Computed lattice parameter a and formation energy for crystals of space group Imma that contain oxygen

All lattice parameter a and formation energy values for the 11 crystals of space group Imma that contain oxygen below were calculated in VASP at the PBE+U level.

| crystal | a (Å) | formation energy (eV/atom) |
|---|---|---|
| CrAgSbO4 | 6.07 | -1.57 |
| Y2FeSbO7 | 7.24 | -2.90 |
| KVW2O8 | 7.33 | -2.30 |
| V2Cu2PtO7 | 6.44 | -1.59 |
| HfNiAgO4 | 6.25 | -2.05 |
| LiMnNiO4 | 5.72 | -1.73 |
| Mn3FeGe2O8 | 6.07 | -2.03 |
| Y2CoOsO7 | 7.12 | -2.58 |
| Ta2Fe2O6F | 7.14 | -2.55 |
| LiMnRuO4 | 5.89 | -1.85 |
| MnFePtO4 | 6.03 | -1.47 |

Among the entries, KVW2O8 has the largest lattice parameter a at 7.33 Å, while LiMnNiO4 has the smallest, at 5.72 Å. There is a general tendency for the formation energy to be lower in crystals whose lattice parameter a is larger. This is not without exceptions. CrAgSbO4, whose lattice parameter a of 6.07 Å is larger than that of LiMnRuO4 (5.89 Å), has a formation energy of -1.57 eV/atom, which is higher than the -1.85 eV/atom of LiMnRuO4. The 4 crystals that contain manganese have a mean lattice parameter a of 5.93 Å, while the remaining ones average 6.80 Å.